**Results for films with (100) faces: band gap, electron affinity and ionisation energy**

This brief records the band gap, electron affinity and ionisation energy calculated for 12 films with (100) faces. All values came from HSEsol calculations run in the unnamed code. Before these calculations, the structures were relaxed with PBEsol.

| crystal | crystal structure | film | band gap (eV) | electron affinity (eV) | ionisation energy (eV) |
|---|---|---|---|---|---|
| Sc4InN5(100) | C2/m | 13.8 Å | 0.46 | 3.2 | 3.68 |
| K5Ba2Sb3(100) | I4/mmm | 11.6 Å | 0.65 | 2.0 | 2.66 |
| Al2GaInN4(100) | I-4 | 11.4 Å | 1.03 | 4.3 | 5.31 |
| GaIn2Sb2As(100) | Imm2 | 8.8 Å | 1.32 | 3.7 | 4.97 |
| Ga2InAs3(100) | Imm2 | 4.1 Å | 2.18 | 3.4 | 5.62 |
| Hf2Ti2SeO7(100) | – | 12 Å, Se at the surface | 2.26 | 4.3 | 6.54 |
| HgSO4(100) | Pmn2_1 | 16.4 Å | 3.10 | 5.6 | 8.73 |
| BaScIO2(100) | Cmcm | 6.0 Å | 3.36 | 3.6 | 6.99 |
| MgFeF4(100) | Cmmm | 6.7 Å | 3.59 | 3.5 | 7.10 |
| TiO2(100) | P2_1/c | 14.1 Å | 3.70 | 5.0 | 8.71 |
| SiGeN2O(100) | P2_1 | 4.8 Å | 4.16 | 3.7 | 7.84 |
| SnSiO4(100) | I-4 | 5.3 Å | 4.26 | 4.7 | 8.98 |

The band gap was largest for SnSiO4(100), with 4.26 eV, and smallest for Sc4InN5(100), with 0.46 eV. A higher ionisation energy tended to go with a larger band gap. Against this, HgSO4(100) had a higher ionisation energy than MgFeF4(100) (8.73 eV and 7.10 eV), while its band gap was smaller (3.10 eV and 3.59 eV). The mean band gap was 3.47 eV for the 6 crystals that contain oxygen and 1.54 eV for all other entries.